Calculated mean nearest-neighbour distance and density for crystals of three elements

Using VASP with PBEsol, I calculated the mean nearest-neighbour distance and density of 14 crystals of three elements, as listed below.

| crystal | mean nearest-neighbour distance (Å) | density (g/cm³) |
|---|---|---|
| InAu2Pd (P4/mmm) | 2.8708 | 15.0 |
| InAu3Bi (P2/m) | 2.7847 | 13.6 |
| TaSiGe (P3_212) | 2.6085 | 10.4 |
| Ta3V7Ge6 (P-62m) | 2.5072 | 9.6 |
| CoAuTe4 (P2_1/c) | 2.5689 | 9.2 |
| ThCu2Si2 (I4/mmm) | 2.5328 | 8.5 |
| In2BiSb (Pmm2) | 3.0409 | 8.2 |
| HfTiO4 (P-42_1m) | 1.9694 | 7.1 |
| V4C3N (Pm-3m) | 2.0538 | 6.1 |
| SiGe6Sn (P3m1) | 2.4697 | 5.1 |
| VSiC2 (Pm) | 1.9066 | 4.5 |
| RbZnH3 (cubic perovskite) | 2.1081 | 4.3 |
| NbO2F (P4/mmm) | 1.9526 | 4.0 |
| SiGeO4 (P222_1) | 1.6684 | 2.9 |

There was a general tendency for a larger mean nearest-neighbour distance to go with a higher density. One exception was In2BiSb: its mean nearest-neighbour distance was larger than that of TaSiGe (3.0409 Å against 2.6085 Å), yet its density was lower (8.2 g/cm³ against 10.4 g/cm³). I found a further exception in SiGe6Sn compared with HfTiO4. The mean nearest-neighbour distance of SiGe6Sn was larger (2.4697 Å vs. 1.9694 Å), but the density of SiGe6Sn was lower (5.1 g/cm³ vs. 7.1 g/cm³). The mean nearest-neighbour distance ranged from 1.6684 Å for SiGeO4 up to 3.0409 Å for In2BiSb.